### Maximum atomic spin moment and density of states near the Fermi level of crystals that contain nitrogen, calculated values

The table lists the maximum atomic spin moment and density of states near the Fermi level of 12 crystals that contain nitrogen, calculated with PBEsol in Quantum ESPRESSO.

\begin{tabular}{lrr}
\hline
crystal & max. spin moment of an atom (μB) & DOS within 0.2 eV of the Fermi level (states/eV per atom) \\
\hline
Sc2MnSiN4 (P-6m2) & 3.3 & 0.25 \\
NbCrN2 (P4/mmm) & 2.1 & 0.45 \\
Hf2Cr3CN4 (R-3m) & 2.1 & 0.53 \\
ZrCrN2 (P-3m1) & 2.0 & 0.35 \\
Ti2CrCN2 (P-3m1) & 2.0 & 0.31 \\
HfTiCrN3 (Imm2) & 1.9 & 0.35 \\
Hf3Cr2N5 (R-3m) & 1.7 & 0.26 \\
ZrHfCr2N4 (Pmm2) & 1.6 & 0.50 \\
Mg4ReN4 (P-43m) & 0.7 & 0.53 \\
La2MoN2O2 (P-6m2) & 0.6 & 0.27 \\
Nb4CrN5 (P-6m2) & 0.3 & 0.29 \\
CsVCuN2 (P-4m2) & 0.2 & 0.48 \\
\hline
\end{tabular}

Comparing density of states near the Fermi level with maximum atomic spin moment across the table reveals no clear trend. In terms of maximum atomic spin moment, Sc2MnSiN4 (3.3 μB) and CsVCuN2 (0.2 μB) mark the two ends of the range.